## Net spin moment per atom and density across crystals that contain manganese

What we had here were 8 crystals that contain manganese, and for each of them we calculated the net spin moment per atom and density with PBE, using VASP.

```
crystal        structure  net moment per atom (μB)  density (g/cm³)
MnSi            P6_3/mmc                     1.217             4.03
LiNbMnO4          P4_322                     0.714             4.41
MnFeCo2Ni2Pt2       Pmmm                     1.449            12.12
MnFePt6           P4/mmm                     1.105            17.68
MnNi2Sb          Heusler                     0.990             8.76
MnFe2Co8Ni          Cmm2                     1.788             8.62
LiScMn2O4           Pmmm                     0.000             4.46
Mn2SbAs            P-6m2                     1.481             7.06
```

We looked for a link between net spin moment per atom and density and, for these crystals, did not find a clear one. The highest density in the table belonged to MnFePt6 (17.68 g/cm³), and the lowest density belonged to MnSi (4.03 g/cm³). Calculations of this sort did not show which of these crystals can be made, and some of them have only ever existed on paper.